## Worked example: substitution energy, change in volume per atom and distance to the site's neighbours of point defects in crystals that contain sulfur

In this example, 9 point defects in crystals that contain sulfur are compared. Their substitution energy, change in volume per atom and distance to the site's neighbours were calculated with PET-MAD-S 1.6+D3(BJ), using UPET 0.3.1.

<table>
<tr><th>crystal</th><th>crystal structure</th><th>defect</th><th>substitution energy (eV)</th><th>change in volume (%)</th><th>mean distance to neighbours (Å)</th></tr>
<tr><td>GeSeS</td><td>P3m1</td><td>Sb-doped, cell of 27 atoms</td><td>0.414</td><td>5.69</td><td>2.61</td></tr>
<tr><td>Cu2ZnSnS4</td><td>I-4</td><td>Mg-doped, cell of 32 atoms</td><td>−1.751</td><td>1.84</td><td>2.43</td></tr>
<tr><td>WMo3S8</td><td>Pmm2</td><td>As-doped, cell of 24 atoms</td><td>1.511</td><td>0.71</td><td>2.55</td></tr>
<tr><td>W4TeSe6S</td><td>P3m1</td><td>I-doped, cell of 48 atoms</td><td>0.785</td><td>0.08</td><td>2.73</td></tr>
<tr><td>WMoTeS3</td><td>P3m1</td><td>Se-doped, cell of 24 atoms</td><td>0.516</td><td>1.13</td><td>2.53</td></tr>
<tr><td>WMoSe2S2</td><td>P3m1</td><td>Te-doped, cell of 24 atoms</td><td>1.447</td><td>3.58</td><td>2.70</td></tr>
<tr><td>Mo2TeSe2S</td><td>P3m1</td><td>Sb-doped, +1.6% biaxial strain in the (0001) plane, cell of 24 atoms</td><td>0.586</td><td>0.91</td><td>2.78</td></tr>
<tr><td>ZrHfS4</td><td>P2/m</td><td>As-doped, +2% biaxial strain in the (100) plane, cell of 24 atoms</td><td>2.737</td><td>−0.57</td><td>2.64</td></tr>
<tr><td>Al2CS</td><td>R3m</td><td>P-doped, cell of 28 atoms</td><td>−1.145</td><td>3.58</td><td>2.33</td></tr>
</table>

As a rule, crystals with a larger change in volume per atom are seen to have a lower substitution energy, although there are exceptions. An exception to this tendency is formed by Te-doped WMoSe2S2 and Se-doped WMoTeS3. The change in volume per atom of Te-doped WMoSe2S2 is larger (3.58 % against 1.13 %), yet its substitution energy (1.447 eV) is higher than that of Se-doped WMoTeS3 (0.516 eV). For As-doped ZrHfS4, the substitution energy is highest in the table, at 2.737 eV. For Mg-doped Cu2ZnSnS4, it is lowest, at −1.751 eV. Only neutral defects are treated, and each energy is given relative to the pure elements with which atoms are exchanged.